Computed distance to the site's neighbours and substitution energy, lead-doped crystals

We calculate the distance to the site's neighbours and substitution energy of 11 lead-doped crystals with r2SCAN+SOC, using the unnamed plane-wave code, and collect the results in the table below.

| crystal | crystal structure | defect | mean distance to neighbours (Å) | substitution energy (eV) |
|---|---|---|---|---|
| Ti3In | P6_3/mmc | Pb-doped, cell of 24 atoms | 2.963 | 0.200 |
| ZnSnAs2 | I-42d | Pb-doped, cell of 32 atoms | 2.697 | 0.632 |
| In2Pt | antifluorite | Pb-doped, cell of 24 atoms | 2.809 | 0.748 |
| InNi3Sn2 | P6/mmm | Pb-doped, cell of 36 atoms | 2.662 | 0.829 |
| InRh | CsCl type | Pb-doped, cell of 32 atoms | 2.780 | 1.641 |
| CdP2 | Pna2_1 | Pb-doped, cell of 24 atoms | 2.590 | 1.746 |
| Al3Ni2 | P-3m1 | Pb-doped, cell of 30 atoms | 2.783 | 1.836 |
| BaIn2O4 | P2_1/m | Pb-doped, cell of 28 atoms | 2.345 | 2.825 |
| AlCo | CsCl type | Pb-doped, cell of 32 atoms | 2.535 | 4.144 |
| Ga4InCu3O8 | Pmm2 | Pb-doped, cell of 32 atoms | 2.199 | 5.074 |
| Ti2O3 | R-3c | Pb-doped, cell of 40 atoms | 2.403 | 6.137 |

At the top of the range for substitution energy stands Pb-doped Ti2O3 with 6.137 eV. At the bottom stands Pb-doped Ti3In with 0.200 eV. As a rule, where the distance to the site's neighbours is larger, the substitution energy is lower. The tendency does not hold for Pb-doped Al3Ni2 and Pb-doped InNi3Sn2. With 2.783 Å against 2.662 Å, Pb-doped Al3Ni2 has the larger distance to the site's neighbours, yet its substitution energy (1.836 eV) is higher than that of Pb-doped InNi3Sn2 (0.829 eV). The defects are neutral, and their energies refer to atoms exchanged with the pure elements.